Sheets that contain antimony: calculated band gap, mean nearest-neighbour distance and layer spacing

Calculations with the unnamed code at the r2SCAN+rVV10 level supply the band gap, mean nearest-neighbour distance and layer spacing of the 12 sheets that contain antimony assembled in the table.

```
crystal,form,band gap (eV),mean nearest-neighbour distance (Å),layer spacing (Å)
ScGe2SbS5,"turned 180°, S over a deeper S",0.00,2.625,15.4686
Ge2Sb4Te7Se,2 layers,0.00,2.936,14.0336
Al3GaSbN3,2 layers,0.00,2.008,13.7961
Bi3SbTe6,2 layers,0.81,3.054,10.5087
BiSbTe3,3 layers,0.61,3.057,10.4456
Bi4Sb2Te8S,2 layers,0.70,3.022,10.4087
Bi3SbTe5Se,2 layers,0.75,2.981,10.3904
Sb4Te4SeS,2 layers,0.67,2.800,10.2536
BiSb5Te6Se3,2 layers,0.61,2.980,10.2017
BiSbSe3,2 layers,0.63,2.857,9.7385
MnSb2F12,2 layers,2.62,1.909,8.1597
SiSbTe3,2 layers,1.04,2.592,7.2348
```

On the whole, the layer spacing and the band gap move in opposite directions: where the layer spacing is larger, the band gap is usually smaller. One pair that goes against it is Bi3SbTe6 and BiSb5Te6Se3. Although Bi3SbTe6 has the larger layer spacing, 10.5087 Å compared with 10.2017 Å, its band gap of 0.81 eV is larger than the 0.61 eV of BiSb5Te6Se3. A similar exception appears for Bi3SbTe5Se and BiSbSe3. Here Bi3SbTe5Se shows the larger layer spacing (10.3904 Å versus 9.7385 Å), and yet the band gap of Bi3SbTe5Se, 0.75 eV, is larger than the 0.63 eV obtained for BiSbSe3.